## Data on films with (001) faces: electron affinity and minimum direct gap

Calculations with optB88-vdW in SIESTA 5.4.2 provided the electron affinity and minimum direct gap for the 7 films with (001) faces in the following table. All calculations use structures relaxed beforehand with PBEsol.

\begin{tabular}{lrrrr}
\hline
crystal & crystal structure & film & electron affinity (eV) & minimum direct gap (eV) \\
\hline
ZrGeO4(001) & I4\_1/a & 13.2 Å & 3.85 & 3.8 \\
LaNbO4(001) & I4\_1/a & 5.8 Å & 2.63 & 4.1 \\
Ge(001) & diamond & 5.7 Å, H-capped & 3.42 & 1.8 \\
Ta3N5(001) & Cmcm & 10.2 Å & 3.68 & 1.3 \\
Ba2PbO4(001) & I4/mmm & 19.9 Å & 2.37 & 1.4 \\
TiO2(001) & Pnma & 13.5 Å & 3.95 & 2.7 \\
Y2O3(001) & P-42\_1c & 11.7 Å & 1.44 & 2.8 \\
\hline
\end{tabular}

Of all entries, LaNbO4(001) has the largest minimum direct gap (4.1 eV) and Ta3N5(001) the smallest (1.3 eV). No clear connection between minimum direct gap and electron affinity appears in these data.